Here are the minimum direct gap and mean nearest-neighbour distance of 19 crystals of space group P-3m1 that contain oxygen, as obtained from PBE calculations with VASP.

```
crystal      minimum direct gap (eV)  mean nearest-neighbour distance (Å)
Li2Mg2Pb2O5                     0.69                                2.226
Na2GaCoO4                       1.12                                2.093
SnSiO4                          1.65                                1.742
As2O3                           1.68                                2.154
MgZn2O3                         1.70                                2.145
RbLi3O2                         1.97                                2.046
Zr2HfGe3O9                      2.02                                2.085
K3Cr2AgO8                       2.30                                1.944
La2SeO2                         2.53                                2.557
Sr3Ti2SnO9                      2.58                                2.138
Nb2Pb4O9                        2.62                                2.133
Ba4Nb2O9                        3.10                                2.179
Y3Al2GaO9                       3.13                                2.017
Y3ScO6                          3.36                                2.211
La2YAl3O9                       3.49                                2.040
Ca3Zr2HfO9                      3.58                                2.172
CsScMo2O8                       3.62                                1.932
BaSr2Hf3O9                      3.91                                2.242
Ba3Zr2SnO9                      4.07                                2.276
```

Ba3Zr2SnO9 has the largest minimum direct gap in the table at 4.07 eV, and Li2Mg2Pb2O5 the smallest minimum direct gap at 0.69 eV. In this table the minimum direct gap and the mean nearest-neighbour distance show no clear relation. The mean minimum direct gap is 3.69 eV among the 3 crystals that contain barium and 2.38 eV among the others. A close match in minimum direct gap does not mean a close mean nearest-neighbour distance. SnSiO4 and As2O3 have 1.65 eV and 1.68 eV, but 1.742 Å and 2.154 Å.